Computed values of defect formation energy, maximum shift of a host atom and outward shift of the neighbours for point defects in crystals that contain silicon

Listed below are the calculated defect formation energy, maximum shift of a host atom and outward shift of the neighbours of 11 point defects in crystals that contain silicon. All values come from PET-OMAD-S calculations carried out in UPET 0.3.1.

```
crystal    crystal structure                                                             defect  defect formation energy (eV)  max. shift of a host atom (Å)  mean outward shift of neighbours (Å)
Si3Sn                  P-3m1                                Si-on-Sn antisite, cell of 32 atoms                         -0.54                           0.20                                  -0.2
Ti3TaSi4                Pmmm                  Ti-on-Si antisite (site 2 of 2), cell of 32 atoms                          0.21                           0.19                                   0.0
Pt8Si5Ge3                 Cm  Ge-on-Si antisite (next to 1 Ge, 6 Pt and 1 Si), cell of 32 atoms                          0.39                           0.09                                   0.0
TiPdSi2               Pmn2_1                                Pd-on-Ti antisite, cell of 32 atoms                          1.18                           0.39                                   0.0
NiSi                    Pnma                                Si-on-Ni antisite, cell of 32 atoms                          1.20                           0.14                                   0.0
HfTiSi4                 Amm2                         Si vacancy (site 3 of 4), cell of 29 atoms                          1.70                           0.11                                   0.0
HfSi                    Pnma                                Si-on-Hf antisite, cell of 32 atoms                          1.77                           0.11                                   0.0
BaSi2              CdI2 type                                       Ba vacancy, cell of 26 atoms                          2.40                           0.10                                   0.0
SrSi2                 P4_132                                       Sr vacancy, cell of 23 atoms                          2.53                           0.13                                   0.0
Si7Ge                  P-43m                        Si vacancy (next to 4 Si), cell of 31 atoms                          3.10                           0.52                                  -0.4
TiSiC2                  P3m1                   C-on-Si antisite (site 2 of 2), cell of 32 atoms                          4.31                           0.32                                  -0.2
```

The maximum shift of a host atom ranges from 0.09 Å for the Ge-on-Si antisite in Pt8Si5Ge3 to 0.52 Å for the Si vacancy in Si7Ge. The table shows a tendency for the outward shift of the neighbours to be smaller in crystals whose maximum shift of a host atom is larger. An exception is found in the Pd-on-Ti antisite in TiPdSi2 and the Si-on-Sn antisite in Si3Sn: although the maximum shift of a host atom of the Pd-on-Ti antisite in TiPdSi2 is larger (0.39 Å against 0.20 Å), its outward shift of the neighbours is larger than that of the Si-on-Sn antisite in Si3Sn (0.0 Å against -0.2 Å).

The energies listed are those of neutral defects, with the pure elements as the reservoir for exchanged atoms.